Here you find calculated net spin moments per atom for 12 crystals that contain gold. The method is PBE, and the program is PySCF 2.15.1. The structures used here come from an earlier relaxation with PBEsol, which is another method. The mean atomic mass does not come from the calculations. You can get it from the formula alone.

| crystal | mean atomic mass (u) | net moment per atom (μB) |
|---|---|---|
| TmInAu2 (Heusler) | 169.4 | 0.34 |
| ErNi4Au (F-43m) | 99.8 | 0.67 |
| KEuAu2As2 (P-3m1) | 122.5 | 1.14 |
| NdAuPb (P6_3mc) | 182.8 | 1.17 |
| NdAuSn (P6_3mc) | 153.3 | 1.18 |
| EuAu5 (P6/mmm) | 189.5 | 1.19 |
| EuAg3Au2 (Cmmm) | 144.9 | 1.20 |
| NdAlAu (P6_3/mmc) | 122.7 | 1.23 |
| NdAuPb (P6_3/mmc) | 182.8 | 1.27 |
| LaGdAu4 (F-43m) | 180.7 | 1.30 |
| DyAuGe (P6_3mc) | 144.0 | 1.64 |
| GdAuSb2 (P4/nmm) | 149.4 | 1.76 |

Knowing the net spin moment per atom of a crystal in this table does not help you guess its mean atomic mass. TmInAu2 has the smallest net spin moment per atom of all entries. GdAuSb2 has the largest net spin moment per atom. Compare EuAu5 and EuAg3Au2. The net spin moment per atom is nearly equal (1.19 μB and 1.20 μB). The mean atomic mass, however, is 189.5 u and 144.9 u.